### Calculated Debye temperature and minimum direct gap of crystals of two elements

Listed below are 10 crystals of two elements with their Debye temperature and minimum direct gap. All values were computed with rev-vdW-DF2 using CP2K.

```
crystal	elastic Debye temperature (K)	minimum direct gap (eV)
BaTe (rock salt)	175.9	1.878
LiCl (zinc blende)	268.0	5.833
AgCl (zinc blende)	38.0	1.084
NbN (I4_1md)	793.2	0.653
CaTe (rock salt)	252.1	2.572
SnC (zinc blende)	466.1	1.139
NaF (rock salt)	481.8	6.199
Si3N4 (I-43d)	1023.2	4.214
CeO2 (fluorite)	427.5	1.950
CsF (rock salt)	176.9	5.563
```

No trend linking Debye temperature to minimum direct gap is evident in the data. BaTe and CsF have almost the same Debye temperature (175.9 K and 176.9 K) but clearly different minimum direct gap (1.878 eV and 5.563 eV). Extremes of Debye temperature: maximum 1023.2 K (Si3N4), minimum 38.0 K (AgCl).